# Calculated longitudinal speed of sound and shear modulus for crystals that contain niobium

We calculate the longitudinal speed of sound and shear modulus of 11 crystals that contain niobium with SevenNet-l3i5+D3(BJ), using SevenNet 0.13.0, and collect the results below.

```
crystal           structure  longitudinal speed of sound (km/s)  shear modulus (GPa)
TaNbN2                 Imm2                                6.59               160.83
LuNbSi2O8             I-4m2                                7.81                92.41
Li2TaNbO6               R-3                                6.53                82.41
Sc2TaNbGe4O16            C2                                7.05                73.03
LiNbAgSbO6               R3                                6.36                72.67
Li4Ta3NbO12              R3                                5.60                64.82
TaNbP2O10              P4mm                                6.46                61.40
Na2NbBiO6                R3                                5.84                54.68
NbRhGe         half-Heusler                                5.14                33.26
ZrNb2Si3O12              P1                                4.19                13.92
NbRhPb         half-Heusler                                3.67                 9.22
```

At 160.83 GPa, the shear modulus of TaNbN2 is the highest in the set. NbRhPb has the lowest, 9.22 GPa. Crystals with a higher longitudinal speed of sound mostly have a higher shear modulus as well. Compare LuNbSi2O8 and TaNbN2. The longitudinal speed of sound of LuNbSi2O8 is higher, 7.81 km/s against 6.59 km/s, yet its shear modulus of 92.41 GPa is lower than the 160.83 GPa of TaNbN2. With a longitudinal speed of sound of 6.59 km/s for TaNbN2 and 6.53 km/s for Li2TaNbO6, the two match closely, yet their shear moduli differ clearly: 160.83 GPa against 82.41 GPa.